Films that contain zinc: electron affinity, mean nearest-neighbour distance and band gap

We list 8 films that contain zinc in the table below. Each row shows the electron affinity, mean nearest-neighbour distance and band gap of one crystal. These values were computed with PBEsol in GPAW.

```
crystal,crystal structure,film,electron affinity (eV),mean nearest-neighbour distance (Å),band gap (eV)
Zn3AsP5(001),–,"14 Å, As at the surface",3.47,2.2399,1.32
MgZn2O3(001),Immm,9.0 Å,5.03,2.0496,0.79
Zn3TeSeS(11-20),P3m1,8.1 Å,3.66,2.3713,1.87
HgZnTe2(11-20),R3m,6.7 Å,3.97,2.6385,1.12
Zn2TeSe(11-20),R3m,8.3 Å,3.67,2.4473,1.75
Zn3SeS2(010),Imm2,5.8 Å,3.74,2.2892,1.95
Zn3CdO4(11-20),P3m1,8.2 Å,4.97,1.9469,0.95
ZnS(10-10),P6_3mc,10.9 Å,4.16,2.2395,0.98
```

- As a rule, a larger electron affinity goes with a smaller band gap in this table.
- Zn3SeS2(010) and Zn3AsP5(001) form an exception. Zn3SeS2(010) has the larger electron affinity of the two, with 3.74 eV against 3.47 eV. Its band gap, however, is larger, with 1.95 eV against 1.32 eV.
- Among these crystals, the band gap is largest for Zn3SeS2(010) (1.95 eV). It is smallest for MgZn2O3(001) (0.79 eV).
- The 3 crystals that contain selenium have a mean band gap of 1.86 eV. The remaining crystals have a mean of 1.03 eV.